**A comparison of formation energies among crystals of space group Pmm2**

This screening covered 17 crystals of space group Pmm2. Their formation energies were computed with r2SCAN in the unnamed code and are collected in the table. Mean atomic masses were not computed in this study but derived from the formulas.

```
crystal       formation energy (eV/atom)  mean atomic mass (u)
Zr3HfO8                          −3.5399                 48.35
La6LuSc                           0.0507                131.67
ReW3O12                          −2.1514                 58.11
Ti2TaMoSi4                       −0.3424                 60.62
W3TeO12                          −1.9290                 54.44
Cr3MoO12                         −1.6046                 27.75
In3Cu2Au2Sn                      −0.0925                123.03
Ga2InAuSb4                       −0.1037                117.28
Ba2TiSnO6                        −2.9359                 53.72
ZrNbPb2O6                        −2.4161                 69.45
TaNbCN                           −0.8351                 74.97
In3Sb2P                          −0.2483                103.16
Sr2VInS6                         −1.3732                 53.34
ZrPbBi2O6                        −1.7727                 81.24
Ba10Al10InBi                     −0.4426                 89.41
NiIrSi2                          −0.4972                 76.77
HfTi2VN4                         −1.6290                 47.65
```

Crystals with a higher formation energy tend to have a higher mean atomic mass as well, though not without exceptions. Compare Cr3MoO12 and ZrNbPb2O6. The formation energy of Cr3MoO12 (−1.6046 eV/atom) is higher than that of ZrNbPb2O6 (−2.4161 eV/atom), but the mean atomic mass of Cr3MoO12 (27.75 u) is lower than that of ZrNbPb2O6 (69.45 u).

The 7 crystals that contain oxygen have a mean formation energy of −2.3357 eV/atom, compared with −0.5513 eV/atom for the rest. Zr3HfO8 and La6LuSc mark the lower and upper limits of the formation energy, with −3.5399 eV/atom and 0.0507 eV/atom respectively.